Listed here are 8 crystals that contain nitrogen together with their longitudinal speed of sound, Poisson's ratio and Debye temperature. The calculations used PET-MAD-S 1.6 as implemented in UPET. Only the mean atomic mass is not calculated. It is fixed by the formula.

```
crystal           longitudinal speed of sound (km/s)  mean atomic mass (u)  Poisson's ratio  elastic Debye temperature (K)
AlGa2N3 (Immm)                                   8.7                 34.74           0.2361                          813.3
YSc4N5 (I4/m)                                    9.0                 33.88           0.1699                          813.2
AlGa4N5 (R3m)                                    7.9                 37.59           0.2517                          670.6
TiInN2 (P4/nmm)                                  7.3                 47.68           0.2437                          629.4
AlIn2N3 (Immm)                                   7.1                 49.77           0.2536                          602.1
Al6P5N (P31m)                                    8.3                 27.56           0.2558                          595.4
TaNbN2 (P-3m1)                                   6.6                 75.47           0.2148                          591.6
Zr2HfN3 (P2_1/m)                                 6.4                 67.16           0.2436                          541.0
```

As a rule, the entries with a higher mean atomic mass are those with a lower longitudinal speed of sound. Compare AlGa2N3 with Al6P5N. AlGa2N3 has the higher mean atomic mass, 34.74 u against 27.56 u, and still its longitudinal speed of sound of 8.7 km/s is higher than the 8.3 km/s of Al6P5N.